### Computed volume per atom and band gap of crystals of space group I-43m

For 6 crystals of space group I-43m, the volume per atom and band gap were calculated with HSE06, using VASP 6.6.1, and are given in the following table. The column of mean atomic masses does not derive from the calculations. It follows from the composition given by the formula.

| crystal | volume per atom (Å³) | mean atomic mass (u) | band gap (eV) |
|---|---|---|---|
| Li3NbO4 | 9.210 | 22 | 5.7 |
| Li3TaO4 | 9.291 | 33 | 6.1 |
| Li3BiO4 | 10.175 | 37 | 2.9 |
| Na3PSe4 | 24.569 | 52 | 2.2 |
| Na3AsSe4 | 25.204 | 57 | 1.7 |
| Na3SbSe4 | 26.427 | 63 | 2.1 |

- With respect to the volume per atom, the extremes are Na3SbSe4 at 26.427 Å³ and Li3NbO4 at 9.210 Å³.
- Each crystal occupies the same position in the ranking by volume per atom as in the ranking by mean atomic mass.
- Of the crystals listed, 3 contain selenium. Their mean volume per atom is 25.400 Å³, while that of the others is 9.559 Å³.
- Descending the group in the series Na3PSe4 24.569 Å³, Na3AsSe4 25.204 Å³, Na3SbSe4 26.427 Å³, the volume per atom grows from each member to the next.